This entry gives defect formation energy, outward shift of the neighbours and density of states near the Fermi level for 11 point defects in crystals that contain germanium. The values come from r2SCAN calculations in the unnamed code.

| crystal | crystal structure | defect | defect formation energy (eV) | mean outward shift of neighbours (Å) | DOS within 0.4 eV of the Fermi level (states/eV per atom) |
|---|---|---|---|---|---|
| Ti3WSi3Ge | Pm | Si vacancy (next to 4 Ge, 2 Si, 4 Ti and 2 W), cell of 31 atoms | 2.315 | −0.08 | 0.64 |
| TiVSi2Ge2 | F222 | Ge-on-Ti antisite, cell of 36 atoms | 5.298 | 0.07 | 0.40 |
| TiSiGe | C2/c | Ge-on-Ti antisite, cell of 36 atoms | 4.769 | 0.09 | 0.39 |
| GeSn2Te4 | C2/m | Te vacancy (5-fold site), cell of 34 atoms | 0.834 | 0.09 | 0.37 |
| RhGe | P2_13 | Ge-on-Rh antisite, cell of 32 atoms | 4.656 | 0.03 | 0.36 |
| SiGe7Sn2 | Cm | Sn vacancy (next to 3 Ge and 1 Si), cell of 29 atoms | 2.893 | −0.33 | 0.21 |
| Ge7Sn | Amm2 | Ge vacancy (site 5 of 5), cell of 31 atoms | 2.927 | −0.04 | 0.17 |
| Si5GeSnC | Cm | Ge-on-C antisite, cell of 32 atoms | −1.456 | 0.37 | 0.10 |
| Si2GeSnC2 | P3m1 | Si-on-Ge antisite (site 2 of 2), cell of 36 atoms | −0.247 | −0.03 | 0.09 |
| Si3Ge6Sn | R3m | Sn-on-Ge antisite (site 6 of 6), cell of 30 atoms | 0.251 | 0.13 | 0.05 |
| Ge4Sn | C2/m | Sn-on-Ge antisite (site 2 of 4), cell of 30 atoms | −0.058 | 0.13 | 0.03 |

The Si vacancy in Ti3WSi3Ge has the highest density of states near the Fermi level in the table, 0.64 states/eV per atom. The Sn-on-Ge antisite in Ge4Sn has the lowest density of states near the Fermi level, 0.03 states/eV per atom. The defect formation energy follows the density of states near the Fermi level in most cases. A higher density of states near the Fermi level tends to mean a higher defect formation energy. An example that breaks the trend is the Si vacancy in Ti3WSi3Ge, whose density of states near the Fermi level of 0.64 states/eV per atom is higher than the 0.36 states/eV per atom of the Ge-on-Rh antisite in RhGe, but whose defect formation energy of 2.315 eV is lower than the 4.656 eV of the Ge-on-Rh antisite in RhGe. Mean density of states near the Fermi level: 0.48 states/eV per atom for the 3 crystals that contain titanium, 0.17 states/eV per atom for the rest.